## Crystals of space group F-43m that contain cobalt: formation energy, density of states near the Fermi level and volume per atom

The table lists the formation energy, density of states near the Fermi level and volume per atom of 9 crystals of space group F-43m that contain cobalt, calculated with LDA in VASP 6.6.1.

```
crystal	formation energy (eV/atom)	DOS within 0.2 eV of the Fermi level (states/eV per atom)	volume per atom (Å³)
MnCoAgSn	0.2708	0.8	14.5
CoCuAgSn	0.1617	0.7	14.2
Co2NiSn	0.0217	1.6	12.1
Be5Co	-0.2141	0.4	7.7
FeCoIrSi	-0.2898	1.3	11.7
FeCoRuSi	-0.3313	0.7	11.4
TiNbCo4	-0.3353	1.5	11.6
FeCoRhSi	-0.3444	1.5	11.4
MnFeCoSi	-0.3553	1.0	10.3
```

Crystals with a higher formation energy mostly have a larger volume per atom as well. Compare Be5Co with TiNbCo4: Be5Co has the higher formation energy (-0.2141 eV/atom versus -0.3353 eV/atom) but the smaller volume per atom (7.7 Å³ versus 11.6 Å³). The 3 crystals that contain tin have a mean volume per atom of 13.6 Å³, the others one of 10.7 Å³. These results say nothing about whether every crystal here can actually be made. Some are known only from calculations.